The entries in the table are the surface energy and mean nearest-neighbour distance of 11 films that contain sulfur, computed with SevenNet-0 in SevenNet.

| crystal | crystal structure | film | surface energy (J/m²) | mean nearest-neighbour distance (Å) |
|---|---|---|---|---|
| BaAg2S2(11-20) | P-3m1 | 6.6 Å | 0.389 | 2.675 |
| Zn2SeS(11-20) | R3m | 3.9 Å | 0.275 | 2.311 |
| Mg2Zn3Se2S3(11-20) | R3m | 5.9 Å | 0.450 | 2.364 |
| Pb2SeS(11-20) | R-3m | 4.3 Å | 0.155 | 2.749 |
| LiGaS2(110) | I-42d | 10.0 Å | 0.464 | 2.293 |
| Ba3ZnP2S(110) | P4/mmm | 16.5 Å | 0.269 | 2.773 |
| KBiS2(110) | P4/mmm | 8.9 Å | 0.011 | 2.854 |
| Li2S(110) | antifluorite | 22.1 Å | 0.445 | 2.449 |
| Hf2S(10-10) | P6_3/mmc | 11.7 Å | 1.514 | 2.602 |
| Mg2SeS(010) | Pmmn | 10.6 Å | 0.265 | 2.615 |
| MgPbSeS(11-20) | P-6m2 | 3.9 Å | 0.116 | 2.629 |

The mean nearest-neighbour distance ranges from 2.293 Å for LiGaS2(110) to 2.854 Å for KBiS2(110). Crystals with a larger mean nearest-neighbour distance tend to have a lower surface energy, although the trend is not without exceptions. An exception is found in Ba3ZnP2S(110) and MgPbSeS(11-20), where the crystal with the larger mean nearest-neighbour distance, Ba3ZnP2S(110) (2.773 Å against 2.629 Å), has the higher surface energy, 0.269 J/m² against 0.116 J/m². With 2.602 Å and 2.615 Å, Hf2S(10-10) and Mg2SeS(010) are close in mean nearest-neighbour distance, yet their surface energy is 1.514 J/m² and 0.265 J/m² respectively.